## Table of formation energy, Young's modulus and minimum optical phonon frequency for crystals of space group Pmma

Below you find the formation energy, Young's modulus and minimum optical phonon frequency of 8 crystals of space group Pmma. None of these values were measured. They were calculated with PBEsol in Quantum ESPRESSO 7.5.

| crystal | formation energy (eV/atom) | Young's modulus (GPa) | min. optical phonon at Γ (cm⁻¹) |
|---|---|---|---|
| Nb3V | 0.0412 | 98.5 | 72.98 |
| SiGe | 0.0123 | 136.7 | 93.53 |
| PtW | -0.2713 | 425.8 | 91.03 |
| IrW | -0.3076 | 519.2 | 101.25 |
| IrMo | -0.3423 | 489.1 | 108.20 |
| PtMo | -0.3598 | 405.6 | 97.46 |
| VPt | -0.5839 | 340.4 | 94.63 |
| ScInN2 | -0.9134 | 157.1 | 63.68 |

Which crystal has the highest minimum optical phonon frequency? The answer is IrMo, with 108.20 cm⁻¹. The lowest minimum optical phonon frequency is found for ScInN2, with 63.68 cm⁻¹. Now compare the Young's modulus with the minimum optical phonon frequency. Crystals with a higher Young's modulus mostly have a higher minimum optical phonon frequency as well. This is a tendency, not a strict rule. Not every crystal follows this trend. Compare PtW with VPt. PtW has the higher Young's modulus of the two, 425.8 GPa against 340.4 GPa. Yet its minimum optical phonon frequency is lower, 91.03 cm⁻¹ against 94.63 cm⁻¹.